Aluminium vacancies in crystals that contain iridium: computed defect formation energy, outward shift of the neighbours and maximum shift of a host atom

The table lists defect formation energy, outward shift of the neighbours and maximum shift of a host atom for 9 aluminium vacancies in crystals that contain iridium, calculated at the PET-MAD-S 1.6 level with UPET.

| crystal | crystal structure | defect | defect formation energy (eV) | mean outward shift of neighbours (Å) | max. shift of a host atom (Å) |
|---|---|---|---|---|---|
| Al4Ir2Ru2Mo | P3m1 | Al vacancy (next to 1 Ir, 3 Mo and 6 Ru), cell of 35 atoms | 1.3 | -0.24 | 1.06 |
| Al5Cu4Ir | P4/m | Al vacancy (8-fold site), cell of 29 atoms | 0.6 | -0.19 | 0.19 |
| Sc4Al2CuIr | R-3m | Al vacancy, +0.5% biaxial strain in the (0001) plane, cell of 31 atoms | 1.1 | -0.11 | 0.25 |
| Al3Cu2Ir | Cmmm | Al vacancy (8-fold site), cell of 23 atoms | 1.4 | -0.06 | 0.15 |
| Al4CoIr | P4/mmm | Al vacancy, cell of 23 atoms | 2.2 | -0.05 | 0.17 |
| AlIr | R-3m | Al vacancy, cell of 31 atoms | 2.7 | -0.04 | 0.09 |
| AlIr3 | Cu3Au type | Al vacancy, cell of 31 atoms | 2.6 | -0.04 | 0.04 |
| AlCuIr | Pmmm | Al vacancy, cell of 23 atoms | 3.5 | 0.00 | 0.10 |
| Al2RhIr | P4/mmm | Al vacancy, cell of 31 atoms | 2.6 | 0.01 | 0.07 |

The maximum shift of a host atom of the Al vacancy in Al4Ir2Ru2Mo, 1.06 Å, is the largest maximum shift of a host atom listed, while that of the Al vacancy in AlIr3, 0.04 Å, is the smallest maximum shift of a host atom. Where the maximum shift of a host atom is larger, the outward shift of the neighbours is mostly smaller. The Al vacancy in AlCuIr and the Al vacancy in AlIr3 go against this tendency: the Al vacancy in AlCuIr has the larger maximum shift of a host atom (0.10 Å against 0.04 Å), yet its outward shift of the neighbours is larger (0.00 Å against -0.04 Å). The energies refer to neutral defects and to atoms taken from or returned to the pure elements.